The following table holds calculated substitution energy and gap between filled and empty levels for 12 selenium-doped crystals that contain tellurium. The calculations used r2SCAN and were run in VASP.

| crystal | crystal structure | defect | substitution energy (eV) | gap between filled and empty levels (eV) |
|---|---|---|---|---|
| HgCdTe2 | P-4m2 | Se-doped, cell of 32 atoms | −0.2 | 0.24 |
| MgTe | NiAs type | Se-doped, cell of 48 atoms | −0.7 | 1.41 |
| ZnCd2Hg3Te3S3 | Cm | Se-doped, cell of 36 atoms | −0.1 | 0.00 |
| CdCu2SiTe4 | I-42m | Se-doped, cell of 32 atoms | −0.3 | 0.69 |
| HgTe | P3_221 | Se-doped, cell of 24 atoms | −0.1 | 1.01 |
| Ga4SnSb2Te | I-42m | Se-doped, cell of 32 atoms | −0.2 | 0.27 |
| PbTe | rock salt | Se-doped, cell of 32 atoms | −0.2 | 0.87 |
| Cs2TeI6 | Fm-3m | Se-doped, cell of 36 atoms | 1.0 | 1.39 |
| Zn3CdTeS3 | P3m1 | Se-doped, cell of 32 atoms | −0.8 | 0.90 |
| Cu3TeS3Cl | R3m | Se-doped, cell of 32 atoms | 1.7 | 0.00 |
| Rb2Te | antifluorite | Se-doped, cell of 24 atoms | −0.1 | 2.24 |
| Cu2HgSiTe4 | I-42m | Se-doped, cell of 32 atoms | −0.3 | 0.24 |

Similar gaps between filled and empty levels, 1.41 eV and 1.39 eV, go with clearly different substitution energies in Se-doped MgTe and Se-doped Cs2TeI6: −0.7 eV and 1.0 eV. Knowing the gap between filled and empty levels of a crystal here says little about its substitution energy.